For this exercise we take 16 crystals of space group Cm and tabulate their bulk modulus and band gap, values that were calculated with PBEsol using the unnamed plane-wave code. Only the mean atomic mass does not stem from the calculations, since the formula already determines it.

```
crystal	bulk modulus (GPa)	mean atomic mass (u)	band gap (eV)
ScAlO3	162.77	24	3.19
Mg3Be2CdTe6	42.70	81	2.07
Mg2Cd2SeS3	56.58	56	1.77
Al4AsP3	83.11	34	1.34
ScAl2In3N6	155.32	44	1.12
Zn3Al3SbAs2Se3	63.33	65	0.90
In4AsP3	63.96	78	0.29
Zr3HfPb8	81.05	176	0.00
InCdAgSe3	52.78	95	0.00
Zr4Si7Ge	133.34	53	0.00
Ga3InAs4	62.41	78	0.00
ZnHg3Te2S2	51.42	123	0.00
Ba4CdSnAs4	33.80	108	0.00
AlGa2Cd3Bi3Te3	41.18	126	0.00
ZnCdHg4Se6	53.33	121	0.00
Co4SiGe3	179.40	60	0.00
```

The bulk modulus ranges from 33.80 GPa for Ba4CdSnAs4 up to 179.40 GPa for Co4SiGe3. The bulk modulus and the mean atomic mass tend to move in opposite directions: where the bulk modulus is higher, the mean atomic mass is usually lower. A case that runs against it is Zr3HfPb8, whose bulk modulus of 81.05 GPa exceeds the 42.70 GPa of Mg3Be2CdTe6, while its mean atomic mass of 176 u is higher than the value for Mg3Be2CdTe6, 81 u. Averaging the bulk modulus over the 6 crystals that contain cadmium gives 46.73 GPa, compared with 103.61 GPa for the rest.